The values of minimum direct gaps below were calculated, not measured. They cover 13 crystals that contain oxygen and were obtained with PBE in SIESTA. These calculations start from structures already relaxed with PBEsol. No calculation was needed for the mean atomic mass. The formula gives it.

| crystal | structure | minimum direct gap (eV) | mean atomic mass (u) |
|---|---|---|---|
| YIn3O6 | R3 | 2.142 | 53 |
| ZrHfTi2O8 | C222 | 2.242 | 41 |
| TaAlO4 | C2/c | 3.318 | 45 |
| MgAl4SnO8 | C2/m | 1.630 | 27 |
| Sr2HfTiO6 | Fm-3m | 2.535 | 50 |
| MgZn2CdO4 | Amm2 | 0.824 | 41 |
| Na2TaNbO6 | R-3 | 2.276 | 42 |
| Ga2SiGeO7 | Cm | 3.074 | 32 |
| La2TiO5 | Pnma | 3.582 | 51 |
| Mg2Pd3O8 | P6_3mc | 0.791 | 38 |
| YAlO3 | Pnma | 5.762 | 33 |
| LaSc3B4O12 | R32 | 4.351 | 25 |
| Ti2SiPbO6 | P4/mmm | 1.574 | 43 |

The minimum direct gap and the mean atomic mass show no clear relation in this table. For the minimum direct gap, Mg2Pd3O8 marks the low end of the table and YAlO3 the high end. Whether all of these crystals can be made is not shown by the calculations. Some exist only on paper.